Calculations with PBEsol in the unnamed code give the effective electron mass and mean nearest-neighbour distance of the 12 crystals of space group Pmm2 listed below. No calculation enters the mean atomic mass, which is fixed by the formula of each crystal.

| crystal | electron mass (mₑ) | mean nearest-neighbour distance (Å) | mean atomic mass (u) |
|---|---|---|---|
| Cs2Pb2IBr2Cl3 | 0.256 | 3.060 | 107.3 |
| CsRbPb2IBr2Cl3 | 0.241 | 3.038 | 102.6 |
| Ba2SrHf3O9 | 0.465 | 2.229 | 69.4 |
| MnCd3S4 | 0.181 | 2.440 | 65.1 |
| Sr2LaTaO6 | 0.515 | 2.091 | 59.1 |
| Ba2SrZr3O9 | 0.565 | 2.223 | 52.0 |
| ZrHfTi2S8 | 1.230 | 2.412 | 51.8 |
| Ba2ZrTiO6 | 0.755 | 2.131 | 51.0 |
| NaLiAg2Cl4 | 0.364 | 2.670 | 48.4 |
| Ta2NbVO10 | 0.809 | 1.874 | 47.6 |
| BaSrZrTiO6 | 1.856 | 2.100 | 46.0 |
| Mg2TiSnO6 | 0.463 | 1.926 | 31.1 |

In general, the mean nearest-neighbour distance is larger where the mean atomic mass is higher, though not in every case. Sr2LaTaO6 and NaLiAg2Cl4 go against the tendency. With 59.1 u against 48.4 u, the mean atomic mass of Sr2LaTaO6 is higher, while its mean nearest-neighbour distance, 2.091 Å, is smaller than that of NaLiAg2Cl4, 2.670 Å. NaLiAg2Cl4 and Ta2NbVO10 have nearly the same mean atomic mass, 48.4 u and 47.6 u, but clearly different mean nearest-neighbour distances: 2.670 Å and 1.874 Å.